Crystals that contain germanium: minimum direct gaps

Here we compare minimum direct gaps for 15 crystals that contain germanium. The values come from calculations with PBE0@PBE, run in GPAW 26.7.0. The geometry was not relaxed here. That step used PBE beforehand. The calculations do not give the mean atomic mass. It follows directly from the formula.

\begin{tabular}{lrrr}
\hline
crystal & structure & mean atomic mass (u) & minimum direct gap (eV) \\
\hline
SiGeO4 & P6\_3 & 27.5 & 6.965 \\
GeO2 & P6\_222 & 34.9 & 5.697 \\
SiGeSnO6 & P2 & 35.0 & 5.321 \\
SiGeS4 & I-4 & 38.2 & 4.354 \\
MgZnGe2O4 & Pm & 37.4 & 4.267 \\
SiGeSnS6 & Cc & 45.8 & 3.552 \\
Ge3SnO8 & C2/m & 38.7 & 3.342 \\
SiGe3Sn2N8 & C2 & 42.5 & 3.130 \\
Zn4SiGeSn2N8 & P1 & 44.5 & 3.045 \\
GeSn3O8 & Pmmm & 46.4 & 2.865 \\
NaAgGeO3 & Pmm2 & 41.9 & 2.826 \\
Zr2HfGeS8 & P-42m & 57.5 & 2.642 \\
NaGe & I4\_1/acd & 47.8 & 1.778 \\
Si5Ge3 & P-43m & 44.8 & 1.659 \\
SiGe5 & I-4m2 & 65.2 & 1.243 \\
\hline
\end{tabular}

As a rule, a larger minimum direct gap goes with a lower mean atomic mass. Some crystals may not follow it. SiGeSnS6 goes against this. Its minimum direct gap is larger than that of NaAgGeO3, 3.552 eV against 2.826 eV. Yet its mean atomic mass is higher: 45.8 u against 41.9 u. The largest minimum direct gap belongs to SiGeO4 (6.965 eV). The smallest minimum direct gap belongs to SiGe5 (1.243 eV).